### Calculated gap between filled and empty levels and maximum atomic spin moment of point defects in crystals that contain oxygen

Calculations with r2SCAN+D4 in VASP were carried out for 6 point defects in crystals that contain oxygen. The resulting gap between filled and empty levels and maximum atomic spin moment are summarized in the table. The calculations were carried out on structures that had already been relaxed with PBE.

```
crystal  crystal structure                                                              defect  gap between filled and empty levels (eV)  max. spin moment of an atom (μB)
Si2N2O              Cmc2_1                                         N vacancy, cell of 29 atoms                                      1.32                             0.184
Mg3ZnO4             P4/mmm  N-doped, +1.6% biaxial strain in the (001) plane, cell of 32 atoms                                      0.23                             0.324
ZnBeO2                P3m1                                        Zn vacancy, cell of 35 atoms                                      0.02                             0.348
SiO2              P4_2/mnm  P-doped, −3.6% biaxial strain in the (001) plane, cell of 24 atoms                                      1.29                             0.421
AlGaO3                  Cm                          Ga vacancy (6-fold site), cell of 29 atoms                                      0.00                             0.535
Li2CuO2               Immm                                 Li-on-Cu antisite, cell of 25 atoms                                      0.00                             0.538
```

Across the table, a larger gap between filled and empty levels mostly coincides with a smaller maximum atomic spin moment. An exception to this tendency is provided by P-doped SiO2 and N-doped Mg3ZnO4: P-doped SiO2 has the larger gap between filled and empty levels of the two (1.29 eV against 0.23 eV), yet its maximum atomic spin moment (0.421 μB) is larger than that of N-doped Mg3ZnO4 (0.324 μB).